## Results for crystals that contain nitrogen: band gap and effective electron mass

Below are the band gap and effective electron mass for 11 crystals that contain nitrogen. I obtained every value from PBE+D3 calculations run in GPAW 26.7.0. Before these calculations, the structures had been relaxed with PBEsol.

```
crystal,band gap (eV),electron mass (mₑ)
ZnSiN2 (P3m1),0.77,0.239
Ga2InN3 (Cm),0.73,0.094
Li4GeSn3N4O4 (P1),1.95,0.317
Li4Ge3SnN4O4 (P1),2.86,0.379
Ge3N4 (P31c),2.24,0.253
Ge3N2O3 (Cmc2_1),1.37,0.205
Si3N2O3 (Cmc2_1),3.17,0.595
Li2GeSnN2O2 (Pc),2.35,0.344
Si2N2O (Cmc2_1),5.07,0.460
Si3N4 (P31c),4.71,0.695
Sn3N4 (P31c),0.34,0.099
```

On the whole, a larger band gap is mostly found in the crystals whose effective electron mass is larger. The trend does not hold for ZnSiN2 and Ge3N2O3. Although the effective electron mass of ZnSiN2 is larger (0.239 mₑ compared with 0.205 mₑ), its band gap of 0.77 eV is smaller than the 1.37 eV of Ge3N2O3. The effective electron mass drops steadily along Si3N4 0.695 mₑ, Ge3N4 0.253 mₑ, Sn3N4 0.099 mₑ, where one element is replaced by the next one down its group.